## Computed band gaps of crystals of space group P3m1

Calculated band gaps for 10 crystals of space group P3m1 are given in the table. The calculations used PW91 as implemented in FLEUR. Before these calculations, the structures were relaxed with a different method, LDA. Note that the mean atomic mass column comes from the chemical formula, not from the calculations.

| crystal | mean atomic mass (u) | band gap (eV) |
|---|---|---|
| Co2Cu11Ag3 | 71 | 0.00 |
| GaAlN2 | 31 | 3.05 |
| Cu11Ag3Ir2 | 88 | 0.00 |
| Ga3AsP2 | 58 | 1.34 |
| Al2GaInN4 | 37 | 1.39 |
| HfTiMoO6 | 46 | 0.30 |
| Al3AsP2 | 36 | 1.34 |
| CoIrRu | 117 | 0.00 |
| In3AsP2 | 80 | 0.31 |
| CoPtIr | 149 | 0.00 |

As a rule, though not without exceptions, a higher mean atomic mass goes together with a smaller band gap in this table. This does not hold for Ga3AsP2 and HfTiMoO6. Although the mean atomic mass of Ga3AsP2 is higher (58 u compared with 46 u), its band gap is larger (1.34 eV compared with 0.30 eV). For the 3 crystals that contain gallium, the band gap averages 1.93 eV. The remaining crystals average 0.28 eV.